### Crystals of three elements: computed median optical transition energy and extinction coefficient at 193 nm

The table lists the median optical transition energy and extinction coefficient at 193 nm of 8 crystals of three elements, which we calculate with r2SCAN+rVV10 in VASP 6.6.1. The crystal structures stem from an earlier relaxation with r2SCAN. We take the mean atomic mass directly from the formula, not from the calculations.

| crystal | structure | median optical transition energy (eV) | extinction coefficient at 193 nm | mean atomic mass (u) |
|---|---|---|---|---|
| LaSO | Cmce | 7.27 | 1.2 | 62 |
| HfPbO3 | cubic perovskite | 6.52 | 1.7 | 87 |
| SnPbO3 | cubic perovskite | 6.45 | 1.9 | 75 |
| PbTiO3 | cubic perovskite | 5.57 | 1.6 | 61 |
| Bi2TeO6 | Cmce | 7.27 | 1.4 | 71 |
| ScAgO2 | R-3m | 5.93 | 1.1 | 46 |
| AlAgO2 | R-3m | 5.33 | 1.1 | 42 |
| PbZrO3 | cubic perovskite | 6.25 | 2.0 | 69 |

The table shows a tendency for the median optical transition energy to increase with the mean atomic mass. A case that does not fit is the comparison of SnPbO3 (mean atomic mass 75 u, median optical transition energy 6.45 eV) with LaSO (mean atomic mass 62 u, median optical transition energy 7.27 eV), where the higher mean atomic mass is accompanied by a lower median optical transition energy.